The table below lists the work function, surface energy and density of states near the Fermi level of 15 films with (110) faces that contain tungsten, all calculated with PBEsol in Quantum ESPRESSO.

```
crystal        crystal structure    film  work function (eV)  surface energy (J/m²)  DOS within 0.2 eV of the Fermi level (states/eV per atom)
W5Mo2(110)                  C2/m  12.9 Å               4.606                  3.702                                                       0.69
TiW6(110)                   C2/m   4.3 Å               4.558                  3.666                                                       1.06
TaW3(110)                  Fm-3m   6.7 Å               4.917                  3.553                                                       1.00
Ta2W2Mo3(110)               C2/m   4.4 Å               4.486                  3.376                                                       0.98
NbW4(110)                 I4/mmm   9.0 Å               4.770                  3.366                                                       0.70
WMoN(110)                   Imma   5.9 Å               4.385                  3.040                                                       0.90
Mn2AlW(110)              Heusler   6.2 Å               4.898                  2.913                                                       0.87
TiRh2W(110)               P4/mmm   7.9 Å               4.336                  2.843                                                       0.98
W2MoSi6(110)                Fmmm   3.9 Å               4.996                  2.821                                                       0.51
W6C5(110)                   C2/m   4.4 Å               4.344                  2.757                                                       0.55
HfCoW(110)                  Fmmm   4.3 Å               4.092                  2.595                                                       1.29
WMoSi4(110)               P4/mmm   9.0 Å               4.377                  2.493                                                       0.45
HfFe2W(110)               P4/mmm   6.4 Å               4.421                  2.387                                                       0.76
NbWC2(110)                P4/mmm   8.8 Å               4.012                  1.527                                                       0.53
Cs2WCl6(110)               Fm-3m  14.3 Å               4.224                  0.111                                                       1.42
```

Crystals with a higher surface energy mostly have a larger work function as well, although this is a tendency rather than a strict rule. The tendency does not hold for TiW6(110) and W2MoSi6(110). The surface energy of TiW6(110) is higher, 3.666 J/m² against 2.821 J/m², but its work function, 4.558 eV, is smaller than that of W2MoSi6(110), 4.996 eV. The surface energy ranges from 0.111 J/m² for Cs2WCl6(110) to 3.702 J/m² for W5Mo2(110).